**Calculated formation energy, transverse speed of sound, longitudinal speed of sound and bulk modulus of crystals of space group Cmmm**

Each of the 7 crystals of space group Cmmm in the table was calculated with PET-OMat-S in UPET, and the columns give the resulting formation energy, transverse speed of sound, longitudinal speed of sound and bulk modulus.

```
crystal,formation energy (eV/atom),transverse speed of sound (km/s),longitudinal speed of sound (km/s),bulk modulus (GPa)
CuAg2Rh,0.20,2.02,4.228,128
Al3Sn,0.15,2.34,4.623,59
MnFe3,0.03,3.14,5.728,161
Ge3SnS4,-0.25,2.70,4.940,66
NbWSi4,-0.39,4.26,7.019,190
CaAgPt4,-0.45,1.68,3.356,98
HfNi4AsP,-0.63,2.69,5.352,184
```

The bulk modulus ranges from 59 GPa for Al3Sn to 190 GPa for NbWSi4. Crystals with a higher longitudinal speed of sound mostly have a higher bulk modulus as well, though not without exception.

The tendency does not hold for Al3Sn and CaAgPt4. With 4.623 km/s against 3.356 km/s, Al3Sn leads in longitudinal speed of sound, while its bulk modulus of 59 GPa is lower than the 98 GPa of CaAgPt4. Another counterexample is found in Ge3SnS4 and CuAg2Rh. With 4.940 km/s, Ge3SnS4 has a higher longitudinal speed of sound than CuAg2Rh with 4.228 km/s, while its bulk modulus (66 GPa) is lower than that of CuAg2Rh (128 GPa).